Films that contain silicon, calculated net spin moment per atom and density of states near the Fermi level

Values of net spin moment per atom and density of states near the Fermi level for 19 films that contain silicon are given below. They were calculated with GPAW at the PBE level.

| crystal | crystal structure | film | net moment per atom (μB) | DOS within 0.2 eV of the Fermi level (states/eV per atom) |
|---|---|---|---|---|
| Fe2SiGe(100) | P2_1 | 9.1 Å | 0.64 | 0.9 |
| Ni2MoSi3(111) | – | 13 Å, Mo at the surface | 0.39 | 0.5 |
| CoNiSi(110) | half-Heusler | 3.8 Å | 0.45 | 1.5 |
| TaNi2Pd2Si2Ge(010) | – | 12 Å, Ta at the surface | 0.13 | 0.6 |
| TiNi4Si2Ge(010) | – | 12 Å, Ti at the surface | 0.05 | 0.7 |
| Co2PtRuSi4(100) | – | 9 Å, Pt at the surface | 0.16 | 0.6 |
| CrSi(001) | P2_13 | 4.6 Å | 0.00 | 0.6 |
| Fe3Si2Ge(10-10) | – | 7 Å, Ge at the surface | 0.57 | 0.9 |
| CoSi(110) | CsCl type | 9.8 Å | 0.22 | 0.6 |
| ZrTiCoSi2(100) | I-4m2 | 3.8 Å | 0.06 | 0.9 |
| Ti4AlSi3(001) | – | 10 Å, Al at the surface | 0.17 | 0.8 |
| La2Ni2SiC3(010) | – | 9 Å, Si at the surface | 0.07 | 0.6 |
| Fe3Si(111) | Cu3Au type | 8.3 Å | 1.65 | 0.7 |
| FeSi2(111) | fluorite | 15.6 Å | 0.00 | 0.9 |
| NbMnSi2Ge2(100) | – | 8 Å, Si at the surface | 0.28 | 0.7 |
| LaMnSi2(001) | Cmcm | 6.0 Å | 0.64 | 0.5 |
| NiMoSi(110) | half-Heusler | 5.9 Å | 0.20 | 0.8 |
| Al2Co3Si(100) | – | 8 Å, Si at the surface | 0.34 | 0.9 |
| Ti4PtSi3(001) | – | 10 Å, Pt at the surface | 0.10 | 0.9 |

The mean net spin moment per atom is 0.71 μB for crystals that contain iron, of which there are 4. For the rest it is 0.22 μB. No clear link between the net spin moment per atom and the density of states near the Fermi level is seen here.